**Crystals of space group P6_3/mmc: volume per atom and density**

Each row is one of 10 crystals of space group P6_3/mmc. The columns give the volume per atom and density. These are calculated values, obtained with LDA in VASP 6.6.1.

| crystal | volume per atom (Å³) | density (g/cm³) |
|---|---|---|
| Sr | 48.9 | 3.0 |
| KBr | 40.5 | 2.4 |
| KCl | 35.0 | 1.8 |
| KF | 21.1 | 2.3 |
| Li | 18.6 | 0.6 |
| ZnS | 18.5 | 4.4 |
| P | 14.0 | 3.7 |
| Ir | 14.0 | 22.9 |
| Rh | 13.3 | 12.9 |
| V2AlC | 11.4 | 5.1 |

Among these crystals, the volume per atom of Sr is largest, at 48.9 Å³. The volume per atom of V2AlC is smallest, at 11.4 Å³. In most cases, the density is lower where the volume per atom is larger. This is a tendency, not a rule. Sr is an exception. Its volume per atom is larger than that of Li (48.9 Å³ against 18.6 Å³). Yet its density is higher: 3.0 g/cm³ against 0.6 g/cm³. The density of Sr is higher than that of Li, even with a larger volume per atom. This comes from its heavier atoms. They weigh 88 u on average, compared with 7 u for Li. The 3 crystals that contain potassium have a mean volume per atom of 32.2 Å³. The others have a mean of 19.8 Å³.